# Volume per atom and density for a set of crystals of two elements

The table below lists the volume per atom and density of 10 crystals of two elements, as calculated with PBE in VASP 6.6.1.

```
crystal   structure  volume per atom (Å³)  density (g/cm³)
Sb2Se         Pn-3m                 40.04             4.46
Si4Sn         Pm-3m                 26.67             2.88
Be3I2          R-3m                 23.48             3.97
La3Ir5        Im-3m                 20.58            13.90
CsNi3    Cu3Au type                 16.95             7.57
Be2S3        Cmc2_1                 16.85             2.25
NbRh           Pmma                 15.94            10.20
Li3F          P-62m                 15.19             1.09
Be3Sb         P-62m                 14.54             4.25
Ru2Mo         P-62m                 14.44            11.43
```

The highest density in the table is found for La3Ir5, at 13.90 g/cm³, and the lowest density for Li3F, at 1.09 g/cm³. No clear relation between the density and the volume per atom can be seen in this table. Density equals mean atomic mass over volume per atom. If the mass is expressed in u and the volume in Å³, a factor of 1.6605 converts the result to g/cm³. The 3 crystals that contain beryllium have a mean density of 3.49 g/cm³, whereas the mean for the others is 7.36 g/cm³.